**Minimum optical phonon frequency, mean nearest-neighbour distance and band gap of crystals of space group P6/mmm that contain oxygen**

The table below lists the minimum optical phonon frequency, mean nearest-neighbour distance and band gap of 7 crystals of space group P6/mmm that contain oxygen. I calculate all values with PBEsol in VASP 6.6.1.

| crystal | min. optical phonon at Γ (cm⁻¹) | mean nearest-neighbour distance (Å) | band gap (eV) |
|---|---|---|---|
| KAl4IO6 | -82.3 | 1.9995 | 1.598 |
| KAs4ClO6 | 11.6 | 2.0696 | 3.320 |
| KAs4BrO6 | 26.3 | 2.0738 | 2.974 |
| KAs4IO6 | 40.0 | 2.0830 | 2.424 |
| La2O3 | 73.9 | 2.4390 | 1.385 |
| Lu2O3 | 102.3 | 2.2068 | 1.901 |
| Sc2O3 | 143.8 | 2.1119 | 1.312 |

Crystals with a higher minimum optical phonon frequency mostly have a larger mean nearest-neighbour distance as well, though not without exception. Compare Sc2O3 with La2O3. The minimum optical phonon frequency is 143.8 cm⁻¹ for Sc2O3 and 73.9 cm⁻¹ for La2O3. The mean nearest-neighbour distance is 2.1119 Å and 2.4390 Å. So Sc2O3 has the higher minimum optical phonon frequency and yet the smaller mean nearest-neighbour distance. La2O3 has the largest mean nearest-neighbour distance in the table, 2.4390 Å, and KAl4IO6 the smallest, 1.9995 Å.

A negative phonon frequency in this table stands for an imaginary frequency. It indicates that the structure does not remain stable in this form.